## Table of calculated Fermi velocity and density of states near the Fermi level for crystals of space group P3m1

For 13 crystals of space group P3m1, the Fermi velocity and density of states near the Fermi level were calculated with PBEsol using VASP 6.6.1. The results are collected in the following table. The mean atomic mass listed in the table is not a result of the calculations but follows directly from the chemical formula.

| crystal | mean Fermi velocity (×10⁵ m/s) | DOS within 0.2 eV of the Fermi level (states/eV per atom) | mean atomic mass (u) |
|---|---|---|---|
| NbAlCN | 2.3 | 0.63 | 36.48 |
| Ni2NCl | 2.5 | 0.78 | 41.71 |
| TiMoN2 | 2.5 | 0.42 | 42.96 |
| NbGaN2 | 3.8 | 0.40 | 47.66 |
| FeNiPBr | 1.6 | 0.84 | 56.35 |
| FeCoCu | 2.7 | 1.06 | 59.44 |
| TiSnS | 3.9 | 0.56 | 66.21 |
| MnCoRu2 | 3.3 | 1.19 | 79.00 |
| FeCuSbAs | 3.6 | 0.68 | 79.02 |
| Fe2PdPt | 3.0 | 1.02 | 103.30 |
| HgBiS2 | 3.3 | 0.54 | 118.42 |
| In2NiAu | 5.6 | 0.50 | 121.33 |
| CuAgPt | 8.5 | 0.36 | 122.17 |

There is a general tendency for the Fermi velocity to be higher in crystals with a higher mean atomic mass. The tendency does not hold for Fe2PdPt and NbGaN2: with 103.30 u the mean atomic mass of Fe2PdPt is higher than the 47.66 u of NbGaN2, while the Fermi velocity of Fe2PdPt, 3.0 ×10⁵ m/s, is lower than that of NbGaN2, 3.8 ×10⁵ m/s.